Calculations with LDA in Quantum ESPRESSO gave the mean nearest-neighbour distance and band gap of 12 crystals that contain beryllium. The table below shows the results. The band gaps from LDA are usually smaller than the measured ones.

| crystal | structure | mean nearest-neighbour distance (Å) | band gap (eV) |
|---|---|---|---|
| Be2C | antifluorite | 1.8471 | 1.2 |
| BeCdNCl | P3m1 | 1.8603 | 0.5 |
| ZnBeS2 | P-4m2 | 2.1490 | 2.8 |
| Be2TeS | P-4m2 | 2.1963 | 1.4 |
| ZrHfBe10 | P6/mmm | 2.2032 | 0.0 |
| ZrBe5 | P6/mmm | 2.2157 | 0.0 |
| Be2TeSe | P-4m2 | 2.2767 | 1.6 |
| BeRh | CsCl type | 2.3666 | 0.0 |
| Be2AlRh3 | P-3m1 | 2.3998 | 0.0 |
| CaZnBeGe2 | P4/nmm | 2.4757 | 0.0 |
| Be3CdTe4 | P-43m | 2.4791 | 1.7 |
| BaBeTe2 | P3m1 | 2.6379 | 0.8 |

BaBeTe2 has the largest mean nearest-neighbour distance in the table (2.6379 Å). The smallest belongs to Be2C (1.8471 Å). No clear link between the mean nearest-neighbour distance and the band gap appears in these data. With a mean nearest-neighbour distance of 2.4757 Å, CaZnBeGe2 is close to Be3CdTe4 at 2.4791 Å. Yet the band gap of CaZnBeGe2 is 0.0 eV, against 1.7 eV for Be3CdTe4.